### Computed transverse speed of sound, Young's modulus and Poisson's ratio of some crystals that contain manganese

Using MACE, the transverse speed of sound, Young's modulus and Poisson's ratio of 12 crystals that contain manganese were calculated with MACE-MPA-0. The results are set out in the table below.

```
crystal              transverse speed of sound (km/s)  Young's modulus (GPa)  Poisson's ratio
CaMn4ZnSe8 (F-43m)                                1.4                  28.00             0.42
MnZn3O4 (Pm-3m)                                   2.9                 143.88             0.36
Li2Ta3MnO8 (R3m)                                  2.0                  79.49             0.36
MnCoPdPt (Pmm2)                                   2.5                 204.86             0.31
Mn3Cd2Re3Ge4 (Cmmm)                               2.4                 145.53             0.29
MnCo3Ni3Pt (P-4m2)                                3.1                 257.39             0.27
La4MnFe3Si4 (P-4m2)                               2.1                  69.87             0.26
Mn3GaCo4 (I4_1/amd)                               3.5                 250.28             0.26
Mn2CdReGe2 (Cccm)                                 2.5                 139.90             0.26
VMn2Al (Pm-3m)                                    3.9                 245.62             0.25
YMn6Ge4Sn2 (P-6m2)                                3.0                 164.19             0.18
MnNiF6 (R-3)                                      3.3                  89.11             0.05
```

Of all the crystals listed, MnCo3Ni3Pt has the highest Young's modulus (257.39 GPa) and CaMn4ZnSe8 the lowest (28.00 GPa). Crystals with a higher transverse speed of sound mostly have a higher Young's modulus as well.

Not every pair fits, however. For MnNiF6 and MnCoPdPt the transverse speed of sound is 3.3 km/s and 2.5 km/s, and the Young's modulus is 89.11 GPa and 204.86 GPa, so the higher transverse speed of sound here goes with the lower Young's modulus. Among the crystals listed, 3 contain cobalt. Their Young's modulus averages 237.51 GPa, compared with 122.84 GPa for the others.